### Crystals that contain lead and their calculated Young's modulus, Poisson's ratio and density

Calculations with optB88-vdW in VASP 6.6.1 yielded the Young's modulus, Poisson's ratio and density of 6 crystals that contain lead, which are listed below.

\begin{tabular}{lrrrr}
\hline
crystal & structure & Young's modulus (GPa) & Poisson's ratio & density (g/cm³) \\
\hline
YPb3 & Cu3Au type & 29 & 0.408 & 10.2 \\
Pb2TeSe & R-3m & 67 & 0.259 & 8.0 \\
Pb3SeS2 & P-3m1 & 78 & 0.267 & 7.6 \\
Ba3PbO & Pm-3m & 66 & 0.219 & 6.3 \\
Sr3PbO & Pm-3m & 88 & 0.182 & 5.9 \\
Ca3PbO & Pm-3m & 112 & 0.174 & 5.1 \\
\hline
\end{tabular}

The highest Poisson's ratio in the table is that of YPb3, at 0.408, whereas Ca3PbO, at 0.174, has the lowest. The Poisson's ratio tends to be higher where the density is higher, although the trend is not strict. Not all crystals follow this pattern. The density is higher for Pb2TeSe (8.0 g/cm³) than for Pb3SeS2 (7.6 g/cm³), whereas the Poisson's ratio of Pb2TeSe (0.259) is lower than that of Pb3SeS2 (0.267). Along the series Ca3PbO 0.174, Sr3PbO 0.182, Ba3PbO 0.219, in which a single element is replaced by its heavier congener, the Poisson's ratio rises monotonically. Separating the 3 crystals that contain oxygen from the others gives mean values of the Poisson's ratio of 0.192 and 0.311, respectively.